# Tabulated band gap and maximum atomic spin moment for crystals of three elements

The table that follows gives calculated values of band gap and maximum atomic spin moment for 6 crystals of three elements. All calculations were run in VASP 6.6.1 with r2SCAN.

| crystal | band gap (eV) | max. spin moment of an atom (μB) |
|---|---|---|
| LiMnF3 (R-3) | 3.8 | 4.6 |
| MnBe3Se4 (P-43m) | 2.0 | 4.3 |
| ErAlAu (half-Heusler) | 0.0 | 2.9 |
| AlFeRe2 (Pmmm) | 0.0 | 2.3 |
| NiCN2 (Cmcm) | 1.7 | 1.5 |
| ZrCuF6 (Fm-3m) | 0.0 | 0.8 |

Crystals with a larger band gap tend to have a larger maximum atomic spin moment as well. The tendency is not without exceptions. Thus NiCN2 has a larger band gap than ErAlAu (1.7 eV against 0.0 eV), yet its maximum atomic spin moment is smaller: 1.5 μB compared with 2.9 μB.